**Sheets that contain titanium: minimum direct gap and mean nearest-neighbour distance**

The table lists the minimum direct gap and mean nearest-neighbour distance of 9 sheets that contain titanium, calculated with PBE+D3(BJ) in the unnamed code.

| crystal | form | minimum direct gap (eV) | mean nearest-neighbour distance (Å) |
|---|---|---|---|
| Ti2BrN2Cl | 2 layers | 0.2 | 2.1736 |
| Zr2TiSnN4Cl4 | 3 layers | 1.3 | 2.2013 |
| ZrHf2TiS8 | 3 layers | 0.6 | 2.4942 |
| TiAsCl | 2 layers | 0.8 | 2.5041 |
| TiSn3SeS7 | single layer | 0.5 | 2.5012 |
| Zr3TiSe8 | 2 layers | 0.5 | 2.5606 |
| Ti4BrN4Cl3 | 2 layers | 0.4 | 2.1596 |
| ZrTiSnSe6 | single layer | 0.5 | 2.6064 |
| TiPtSnSe6 | 2 layers | 0.5 | 2.5470 |

The largest minimum direct gap belongs to Zr2TiSnN4Cl4 at 1.3 eV, the smallest minimum direct gap to Ti2BrN2Cl at 0.2 eV. No clear trend connects minimum direct gap with mean nearest-neighbour distance in this table.